Calculated values of work function and density of states near the Fermi level are given below for 13 films that contain nickel. All were obtained with LDA using SIESTA 5.4.2. Structural relaxation was carried out in advance with PBE.

| crystal | crystal structure | film | work function (eV) | DOS within 0.2 eV of the Fermi level (states/eV per atom) |
|---|---|---|---|---|
| Al3NiAg2(110) | P4/mmm | 8.4 Å | 4.628 | 0.37 |
| FeNi(101) | P4/mmm | 12.3 Å | 5.041 | 0.86 |
| Ni2SiGe(010) | Pmc2_1 | 17.2 Å | 4.453 | 0.44 |
| CoNiRuSi6(100) | Imm2 | 5.7 Å | 4.914 | 0.40 |
| CoNiB(010) | Ima2 | 9.9 Å | 4.206 | 1.02 |
| CoNiPt2Si2(11-20) | R3m | 3.9 Å | 4.701 | 0.80 |
| HfCoNiSi2(100) | I-4m2 | 7.5 Å | 4.423 | 0.77 |
| TiNiSi(100) | P4/nmm | 9.0 Å | 4.171 | 0.94 |
| NiSb2(100) | Pnnm | 5.2 Å | 4.630 | 0.75 |
| Ni2Pd(101) | I4/mmm | 5.2 Å | 4.789 | 2.07 |
| Ni3Cu2Sn2(001) | C2/m | 4.8 Å | 4.340 | 0.78 |
| CoNi2IrSi6Ge2(11-20) | – | 8 Å, Ir at the surface | 5.026 | 0.37 |
| NiCuIrRu(110) | Pmm2 | 4.4 Å | 5.345 | 1.39 |

Averaged over the 6 crystals that contain silicon, the density of states near the Fermi level is 0.62 states/eV per atom. For the other crystals the average is 1.03 states/eV per atom. For these crystals, the density of states near the Fermi level cannot be judged from the work function, as no clear trend is seen.